Films with (010) faces that contain molybdenum: calculated surface energy and mean nearest-neighbour distance

The table gives the surface energy and mean nearest-neighbour distance calculated for 10 films with (010) faces that contain molybdenum. The calculations were performed with SevenNet at the SevenNet-0 level.

```
crystal	crystal structure	film	surface energy (J/m²)	mean nearest-neighbour distance (Å)
VMo2Si5Ge(010)	Cm	6.8 Å	1.2	2.53
WMoSi4(010)	Cmmm	3.9 Å	1.5	2.60
TiMoSi2(010)	P2_1/m	8.0 Å	1.6	2.49
NbMo2(010)	Fmmm	4.5 Å	2.3	2.66
TiMo(010)	Cmmm	11.7 Å	2.3	2.68
WMo3(010)	Cmmm	4.4 Å	2.5	2.50
Ta2WMo(010)	Immm	9.2 Å	2.5	2.72
TaWMo2(010)	Cmm2	6.8 Å	2.9	2.69
TaNbW2Mo2(010)	Amm2	6.8 Å	2.9	2.71
WMo(010)	Cmmm	6.7 Å	3.5	2.71
```

Of all entries, WMo(010) shows the highest surface energy (3.5 J/m²) and VMo2Si5Ge(010) the lowest (1.2 J/m²). A higher surface energy is generally accompanied by a larger mean nearest-neighbour distance, although the trend is not strict. A deviation is observed for TiMoSi2(010) compared with VMo2Si5Ge(010). Its surface energy is higher (1.6 J/m² against 1.2 J/m²), but its mean nearest-neighbour distance (2.49 Å) is smaller than that of VMo2Si5Ge(010) (2.53 Å). When the crystals are grouped, the 3 that contain silicon show a mean surface energy of 1.4 J/m², while the remainder show 2.7 J/m².